Formation energy and shear modulus of crystals of space group Imm2

Below, 9 crystals of space group Imm2 are listed together with their formation energy and shear modulus. All values were obtained from calculations with MACE-MPA-0 in MACE.

| crystal | formation energy (eV/atom) | shear modulus (GPa) |
|---|---|---|
| MgZnCdO3 | −1.807 | 31 |
| Hf2Ti2NbC5 | −0.851 | 189 |
| MgZn2TeS2 | −0.810 | 19 |
| EuAlPtGe2 | −0.759 | 39 |
| Al3SbAsP | −0.384 | 34 |
| TaNb3C4 | −0.212 | 84 |
| AlGa3InSb5 | −0.150 | 24 |
| Co3NiRh | 0.038 | 105 |
| Ge5Sn3C2 | 0.461 | 21 |

With 0.461 eV/atom, the formation energy of Ge5Sn3C2 is the highest in the table. That of MgZnCdO3, −1.807 eV/atom, is the lowest. The shear modulus shows no clear dependence on the formation energy among these crystals.